Table of volume per atom and density for crystals of space group P-6m2

This table holds calculated volume per atom and density for 12 crystals of space group P-6m2. The calculations used PBE and were run in the unnamed plane-wave code. The mean atomic mass in the table is not a result of the calculations. It follows from the formula of each crystal.

```
crystal   mean atomic mass (u)  volume per atom (Å³)  density (g/cm³)
ZrH4                      19.1                  8.03              3.9
Si3C                      24.1                 11.96              3.3
ZnO5                      24.2                 14.84              2.7
Al                        27.0                 16.60              2.7
FePt2                    148.7                 17.71             13.9
Sc3B2Br3                  49.5                 21.16              3.9
ScSbS3                    52.6                 23.29              3.7
ScInSbP3                  62.4                 24.04              4.3
Mg                        24.3                 24.30              1.7
HfTeSe5                  100.1                 25.77              6.5
TiSiTe3                   91.8                 28.89              5.3
In3Se                    105.9                 36.90              4.8
```

Where the density is higher, the mean atomic mass is mostly higher too. The tendency does not hold for ZrH4 and Al. With 3.9 g/cm³ against 2.7 g/cm³, ZrH4 has the higher density, but its mean atomic mass, 19.1 u, is lower than that of Al, 27.0 u. I find Al to be less dense than ZrH4 although its atoms are heavier on average. The larger volume per atom accounts for this: 16.60 Å³ for Al and 8.03 Å³ for ZrH4.